Below are 12 films with (10-10) faces with their electron affinity and band gap. Every value comes from a PBE+D3(BJ) calculation in VASP. The crystal structures had been relaxed with PBEsol before these calculations.

```
crystal	crystal structure	film	electron affinity (eV)	band gap (eV)
CaMgO2(10-10)	R-3m	5.5 Å	2.3	2.154
InAs(10-10)	wurtzite	7.4 Å	4.0	0.833
AlN(10-10)	wurtzite	10.8 Å	3.0	2.685
CdPbS2(10-10)	R-3m	5.8 Å	3.9	1.128
ZnTe(10-10)	wurtzite	3.7 Å	3.1	2.204
AlInO3(10-10)	P6_3/mmc	11.3 Å	4.2	1.355
ZnSe(10-10)	wurtzite	13.8 Å	3.9	1.682
AlP(10-10)	wurtzite	16.7 Å	3.9	1.809
CdTe(10-10)	P3_121	13.1 Å	3.9	0.616
SiC(10-10)	P6_3mc	10.7 Å, H-capped	2.4	2.569
Mg2ZnO3(10-10)	P-3m1	5.2 Å	4.2	1.295
GaAs(10-10)	wurtzite	13.9 Å	4.0	0.826
```

There is a tendency for the band gap to be smaller in crystals whose electron affinity is larger. The tendency does not hold for AlInO3(10-10) and CdTe(10-10). The electron affinity of AlInO3(10-10) is larger (4.2 eV against 3.9 eV), but its band gap is larger (1.355 eV against 0.616 eV). AlN(10-10) has the largest band gap in the table, 2.685 eV, and CdTe(10-10) has the smallest, at 0.616 eV.